**Table of band gap, elastic constant C33, elastic constant C11 and elastic constant C13 for crystals of space group R3 that contain phosphorus**

Below are band gap, elastic constant C33, elastic constant C11 and elastic constant C13 for 6 crystals of space group R3 that contain phosphorus. They come from calculations with PBEsol, carried out in the unnamed plane-wave code.

```
crystal    band gap (eV)  C33 (GPa)  C11 (GPa)  C13 (GPa)
Al7As6P              1.3     144.33      135.9         39
TaWMoP3              0.0     487.17      345.2        180
SiBPN4               4.1     356.90      444.4        110
Ga7As3P4             1.2     160.81      151.4         37
Ga7As6P              0.6     147.19      138.6         34
AlGa4InP6            1.2     173.87      148.2         38
```

The largest band gap in the table belongs to SiBPN4 (4.1 eV), the smallest to TaWMoP3 (0.0 eV). Elastic constant C33 and band gap do not appear to be connected in any clear way here. Band gaps calculated with PBEsol are usually smaller than measured ones. These results say nothing about whether every one of these crystals can actually be made, and some are known only from calculations.